Below are 13 crystals of space group P-6. For each one the elastic constant C11, bulk modulus and shear modulus were calculated with MACE-MPA-0, using MACE.

```
crystal	C11 (GPa)	bulk modulus (GPa)	shear modulus (GPa)
Nb5VN6	389.77	266	83
Co3W3SiGe2	339.10	230	89
TaIr6SiGe	357.37	298	43
Pd6Si2Ge	221.40	161	49
TaNi6SiGe	282.61	185	53
TaNb5N6	443.73	329	100
Co6SiGeSn	203.83	155	45
TiTaN2	416.74	273	110
CaHgGeSe3	27.06	21	3
Ta2MoN3	380.23	292	68
Nb3Co3SiGe2	257.76	199	78
Co4AgRh	228.19	153	59
Pd6SiGe2	201.50	147	42
```

Of all the crystals, TaNb5N6 has the highest bulk modulus. It is 329 GPa. At the other end stands CaHgGeSe3, with 21 GPa. As a rule, the bulk modulus is higher in the crystals whose elastic constant C11 is higher. The rule is not strict.

The trend fails for Nb5VN6 and TaIr6SiGe. Their elastic constant C11 values are 389.77 GPa and 357.37 GPa. Their bulk modulus values are 266 GPa and 298 GPa. The bulk modulus of Nb5VN6 is lower, although its elastic constant C11 is higher. Split the table in two. The 4 crystals that contain nitrogen have a mean bulk modulus of 290 GPa. The rest have 172 GPa. A calculation like this does not show that a crystal can be made. Some of these crystals exist only on paper.